### Table: formation energies for crystals of four elements

Below are calculated formation energies for 10 crystals of four elements. The method throughout is PBEsol, and the code is GPAW 26.7.0. Unlike the other columns, the mean atomic mass is simply worked out from the formula.

```
crystal	formation energy (eV/atom)	mean atomic mass (u)
HfTi2GeO8 (I-4m2)	-2.57	39.57
VMoSn2O8 (Imm2)	-1.90	42.69
LiCu2Ag2Cl5 (Cm)	-0.68	52.70
Zr2TiTaSi8 (C222)	-0.63	53.00
Al3In2As3P2 (Imm2)	-0.37	59.73
TaNbMoSi6 (P2)	-0.59	59.81
CaMnFeAs2 (I-4m2)	-0.54	60.14
Sr2CdWS6 (I4/m)	-1.03	66.39
TiAl2W3C2 (P-6m2)	-0.26	84.67
Hf3Nb3SnSb (R3)	-0.26	131.83
```

The formation energy and the mean atomic mass mostly rise together here, with a few crystals out of step. For Al3In2As3P2 and Sr2CdWS6 the rule breaks down. The formation energy is -0.37 eV/atom for Al3In2As3P2 and -1.03 eV/atom for Sr2CdWS6, while the mean atomic mass is 59.73 u for Al3In2As3P2 and 66.39 u for Sr2CdWS6, so the mean atomic mass of Al3In2As3P2 is lower.